## Table of lattice parameter a and density for crystals of space group P-4m2 that contain fluorine

For 16 crystals of space group P-4m2 that contain fluorine, the lattice parameter a and density were calculated with PBEsol, using VASP, and are given below. The mean atomic mass was taken from the formula and was not calculated.

| crystal | mean atomic mass (u) | a (Å) | density (g/cm³) |
|---|---|---|---|
| Ba2Zr2N3F3 | 55.61 | 4.2265 | 5.9 |
| Ba2Hf2N3F3 | 73.07 | 4.1914 | 8.0 |
| Ba2Na2H3F3 | 38.07 | 4.1873 | 4.3 |
| La3Si2F | 81.98 | 4.1672 | 5.2 |
| Sr2CdSe2F2 | 69.08 | 4.0594 | 5.3 |
| Y3Ge2F | 71.83 | 3.9445 | 5.2 |
| Y3Si2F | 56.98 | 3.9050 | 4.2 |
| Ca2CdSe2F2 | 55.50 | 3.8787 | 4.7 |
| HfSnN2F2 | 60.53 | 3.6228 | 8.5 |
| HfMoN2F2 | 56.74 | 3.5765 | 8.8 |
| Cu2AsF | 55.25 | 2.9417 | 6.3 |
| Ti3C2F | 31.10 | 2.9019 | 4.6 |
| Cu2NF | 40.02 | 2.8752 | 5.8 |
| Cu2PF | 44.27 | 2.8519 | 5.5 |
| Co2NF | 37.72 | 2.7311 | 6.3 |
| Ni2NF | 37.60 | 2.6893 | 6.2 |

The lattice parameter a tended to follow the mean atomic mass. Crystals whose mean atomic mass was higher generally showed a larger lattice parameter a. The tendency did not hold for HfSnN2F2 and Ba2Na2H3F3. HfSnN2F2 had a mean atomic mass of 60.53 u and a lattice parameter a of 3.6228 Å, while Ba2Na2H3F3 had 38.07 u and 4.1873 Å, so the higher mean atomic mass came with the smaller lattice parameter a. Of the crystals in the table, 3 contain copper. Their lattice parameter a averaged 2.8896 Å, whereas the others averaged 3.6986 Å.